Crystals of space group Cmmm: computed formation energy and volume per atom

The table below covers 7 crystals of space group Cmmm. Its columns give the formation energy and volume per atom. None of these values was measured. They come from PBE calculations in VASP. Unlike the other columns, the mean atomic mass depends only on the formula.

| crystal | mean atomic mass (u) | formation energy (eV/atom) | volume per atom (Å³) |
|---|---|---|---|
| ZrFeH2 | 37.27 | -0.25 | 9.11 |
| ScTaO4 | 48.32 | -3.16 | 12.19 |
| Nd2In16Ni4Pt3 | 117.82 | -0.34 | 21.77 |
| LuCoSn4 | 118.12 | -0.26 | 22.85 |
| Y11Co4Bi9 | 128.94 | -0.49 | 25.69 |
| ZrHf | 134.86 | 0.10 | 22.60 |
| SrAg2Au3 | 149.04 | -0.40 | 22.00 |

There is no clear link between the formation energy and the mean atomic mass here. Of all crystals here, ZrHf has the highest formation energy: 0.10 eV/atom. ScTaO4 has the lowest formation energy: -3.16 eV/atom.